The table below lists the band gap, electron affinity and ionisation energy of 10 films with (11-20) faces, calculated with HSE06 in VASP 6.6.1. Structural relaxation was carried out separately, using LDA, before the properties were calculated.

```
crystal            crystal structure    film  band gap (eV)  electron affinity (eV)  ionisation energy (eV)
Sr2CaF6(11-20)                 P-3m1   7.9 Å          7.214                   0.913                   8.127
Li5Br2Cl3(11-20)                R-3m   3.6 Å          5.928                   1.584                   7.512
ZnS(11-20)                       R3m   7.5 Å          4.022                   2.805                   6.827
Mg4Se3S(11-20)                   R3m   6.2 Å          3.734                   2.874                   6.608
Zn2AsBr(11-20)                   R3m   6.1 Å          2.321                   3.461                   5.782
AlInAsP(11-20)                   R3m   8.1 Å          1.917                   3.788                   5.705
GaAlAs2(11-20)                   R3m  10.0 Å          1.356                   4.198                   5.553
Al3BAs4(11-20)                   R3m   9.6 Å          1.169                   4.232                   5.401
InSb(11-20)                 wurtzite  11.4 Å          1.460                   3.597                   5.057
BaSrCuBrO2(11-20)                R3m   8.2 Å          2.877                   1.290                   4.167
```

In terms of electron affinity, the extremes are Al3BAs4(11-20) (4.232 eV) and Sr2CaF6(11-20) (0.913 eV). On the whole, the electron affinity tends to fall as the band gap rises.

For ZnS(11-20) and BaSrCuBrO2(11-20) the pattern is reversed: ZnS(11-20) has the larger band gap (4.022 eV vs 2.877 eV) but the larger electron affinity (2.805 eV vs 1.290 eV). The 4 crystals that contain arsenic have a mean electron affinity of 3.920 eV, compared with 2.177 eV for the rest.